## Calculated maximum gap near the Fermi level and maximum atomic spin moment of point defects in crystals that contain lithium

Values of maximum gap near the Fermi level and maximum atomic spin moment are given for 12 point defects in crystals that contain lithium. They were obtained from LAK calculations run in VASP. Before the calculations reported here, each structure was relaxed using r2SCAN.

| crystal | crystal structure | defect | max. gap near the Fermi level (eV) | max. spin moment of an atom (μB) |
|---|---|---|---|---|
| Li3BrCl2 | Immm | Te-doped, cell of 30 atoms | 3.8 | 0.44 |
| Li2PtH4 | I4/mmm | Li vacancy, cell of 27 atoms | 2.2 | 0.20 |
| Li2TaNbO6 | R3 | Hf-doped, cell of 40 atoms | 4.0 | 0.15 |
| Li2SiO3 | Cmc2_1 | B-doped, cell of 36 atoms | 5.3 | 0.42 |
| Li3N | P6/mmm | C-doped, cell of 32 atoms | 1.0 | 0.39 |
| LiHS | Pmc2_1 | Sb-doped, cell of 24 atoms | 1.6 | 0.32 |
| Li4Nb3Mn3Te2O16 | Cm | Mn-on-Li antisite (site 4 of 4), cell of 28 atoms | 0.8 | 4.50 |
| LiTaO3 | R3c | Al-doped, cell of 40 atoms | 3.2 | 0.52 |
| Li3TaO4 | I-43m | Li vacancy, cell of 31 atoms | 4.9 | 0.14 |
| Li2S | antifluorite | Cd-doped, cell of 48 atoms | 3.2 | 0.25 |
| BaLiF3 | cubic perovskite | F interstitial, cell of 41 atoms | 5.3 | 0.45 |
| Li2TiO3 | C2/c | Li vacancy (site 2 of 2), cell of 35 atoms | 3.2 | 0.08 |

The maximum atomic spin moment does not follow the maximum gap near the Fermi level in any consistent way here.